# The substitution energy, maximum atomic spin moment and change in volume per atom of point defects in crystals that contain gallium

The following table gives calculated values for 10 point defects in crystals that contain gallium: the substitution energy, maximum atomic spin moment and change in volume per atom, obtained with PBEsol in the unnamed code.

```
crystal	crystal structure	defect	substitution energy (eV)	max. spin moment of an atom (μB)	change in volume (%)
MnGa2Se4	I-4	Ag-doped, cell of 35 atoms	0.723	4.1	-0.39
InGaZnO4	R3m	Fe-doped, cell of 49 atoms	1.985	3.8	0.19
GaN	zinc blende	Cu-doped, cell of 32 atoms	4.179	0.6	-0.06
ZnGa2S4	I-4	N-doped, cell of 35 atoms	2.642	0.5	-1.81
ScAl2GaN4	Pm	C-doped, +3% biaxial strain in the (010) plane, cell of 32 atoms	4.165	0.4	0.72
Ga2TeS2	I4_1md	Bi-doped, cell of 40 atoms	1.194	0.3	-0.06
AlGaO3	R-3	Hg-doped, cell of 40 atoms	6.340	0.2	2.76
GaBO3	R-3c	Zn-doped, cell of 40 atoms	6.198	0.2	2.83
MgGa2SiN4	I-42m	Cd-doped, cell of 40 atoms	3.698	0.1	1.83
ScGaCu2O4	P-3m1	Cd-doped, cell of 32 atoms	2.551	0.1	3.46
```

On the whole, the maximum atomic spin moment and the change in volume per atom move in opposite directions: where the maximum atomic spin moment is larger, the change in volume per atom is mostly smaller. An exception can be seen in Fe-doped InGaZnO4 and N-doped ZnGa2S4. With a maximum atomic spin moment of 3.8 μB against 0.5 μB, Fe-doped InGaZnO4 has the larger maximum atomic spin moment, and still its change in volume per atom is larger: 0.19 % against −1.81 % for N-doped ZnGa2S4. The defects are neutral, and their energies are for atoms exchanged with the pure elements.